Computed formation energy and band gap of crystals of space group R-3

For 11 crystals of space group R-3, the formation energy and band gap given here come from PBEsol calculations run in SIESTA 5.4.2. Calculations with PBEsol usually underestimate band gaps compared with measurement.

| crystal | formation energy (eV/atom) | band gap (eV) |
|---|---|---|
| ScGaO3 | -2.894 | 4.3 |
| La2MgGeO6 | -2.996 | 4.3 |
| AlGaO3 | -2.619 | 4.0 |
| La4Zr3O12 | -3.602 | 3.9 |
| AlGa3O6 | -2.319 | 3.2 |
| Li2NbSbO6 | -2.115 | 2.6 |
| Li16Ta2P8O | -0.823 | 1.8 |
| PdPt3Se8 | -0.233 | 0.0 |
| FeNi3S8 | -0.598 | 0.0 |
| Ti3CoS6 | -1.380 | 0.0 |
| BaLa2FeO6 | -2.641 | 0.0 |

The mean band gap is 3.0 eV for the 8 crystals that contain oxygen and 0.0 eV for all others. The formation energy tends to run against the band gap: a larger band gap usually comes with a lower formation energy.

Li2NbSbO6 and BaLa2FeO6 go against this tendency: Li2NbSbO6 has the larger band gap (2.6 eV against 0.0 eV), yet its formation energy is higher (-2.115 eV/atom against -2.641 eV/atom). ScGaO3 and La4Zr3O12 likewise break the trend. The band gap of ScGaO3 is larger, at 4.3 eV compared with 3.9 eV, whereas its formation energy is higher: -2.894 eV/atom against -3.602 eV/atom for La4Zr3O12.